# Calculated density and mean nearest-neighbour distance for crystals that contain indium

The table below lists the density and mean nearest-neighbour distance of 19 crystals that contain indium, calculated with LDA in CP2K. I added the mean atomic mass for comparison. It comes from the formula, not from the calculations.

```
crystal             mean atomic mass (u)  density (g/cm³)  mean nearest-neighbour distance (Å)
In2BiSb3 (P-6m2)                     134             8.13                                3.110
InBi (P4/nmm)                        162             9.30                                3.072
AgInTe2 (P-42_1m)                    119             7.19                                2.830
In3Sb2P (I4/mmm)                     103             6.92                                2.793
GaInTeSe (Pbcm)                       98             6.25                                2.687
AlGaInSb3 (Imm2)                      96             5.34                                2.666
InGe (zinc blende)                    94             5.61                                2.621
GaIn3As3P (Pmm2)                      84             5.46                                2.498
GaInAs2 (R3m)                         84             5.57                                2.482
Ga3In2As5 (Imm2)                      81             5.56                                2.471
Ga2In4AsP5 (Cm)                       69             4.88                                2.412
AlGaIn2P4 (R3m)                       56             4.19                                2.389
In7As2P3N2 (Cm)                       77             5.71                                2.375
Ga2In2As3N (Pm)                       76             5.91                                2.278
InBAs2 (P3m1)                         69             5.77                                2.212
Cr4GaInC2 (P-6m2)                     52             7.72                                2.128
Al2GaIn9N12 (P31m)                    55             6.52                                2.043
AlGaInN3 (Imm2)                       42             5.81                                1.952
InB7N8 (Pmm2)                         19             3.14                                1.495
```

The mean nearest-neighbour distance ranges from 1.495 Å for InB7N8 to 3.110 Å for In2BiSb3. Crystals with a higher mean atomic mass mostly have a larger mean nearest-neighbour distance as well. This does not hold for In7As2P3N2 and Ga2In4AsP5. Although In7As2P3N2 has a higher mean atomic mass, 77 u against 69 u, its mean nearest-neighbour distance of 2.375 Å is smaller than the 2.412 Å of Ga2In4AsP5.